# Computed maximum shift of a host atom and defect formation energy for copper interstitials

For 10 copper interstitials I computed the maximum shift of a host atom and defect formation energy with MACE-MPA-0. The calculations were carried out in MACE, and the table summarizes the results.

```
crystal    crystal structure                             defect  max. shift of a host atom (Å)  defect formation energy (eV)
SnTe2                  Fd-3m  Cu interstitial, cell of 25 atoms                          0.096                        -0.276
Al5GaAs6                Pmm2  Cu interstitial, cell of 25 atoms                          0.103                         1.161
Si2GeO6                   C2  Cu interstitial, cell of 55 atoms                          0.112                         2.117
LuNiP           half-Heusler  Cu interstitial, cell of 25 atoms                          0.117                         1.832
MoSi3C4                 P3m1  Cu interstitial, cell of 33 atoms                          0.200                         2.674
Si9GeC2                   Pm  Cu interstitial, cell of 25 atoms                          0.224                         1.193
LaScTa2O8                 Cm  Cu interstitial, cell of 25 atoms                          0.312                         2.412
In2Ge2O7               Fd-3m  Cu interstitial, cell of 45 atoms                          0.392                         3.598
Ba2ZrTiO6               P4mm  Cu interstitial, cell of 31 atoms                          0.501                         3.978
HfZn2SnO6                 R3  Cu interstitial, cell of 41 atoms                          0.810                         3.060
```

The defect formation energy ranges from -0.276 eV for the Cu interstitial in SnTe2 to 3.978 eV for the Cu interstitial in Ba2ZrTiO6. Crystals with a larger maximum shift of a host atom tend to have a higher defect formation energy as well, although the trend is not strict. An exception is the Cu interstitial in Si9GeC2: its maximum shift of a host atom of 0.224 Å is larger than that of the Cu interstitial in Si2GeO6 (0.112 Å), but its defect formation energy is lower, 1.193 eV compared with 2.117 eV. The 5 crystals that contain oxygen have a mean defect formation energy of 3.033 eV, compared with 1.317 eV for the remaining ones. Each defect is treated as neutral, and atoms exchanged in forming it are referred to the pure elements.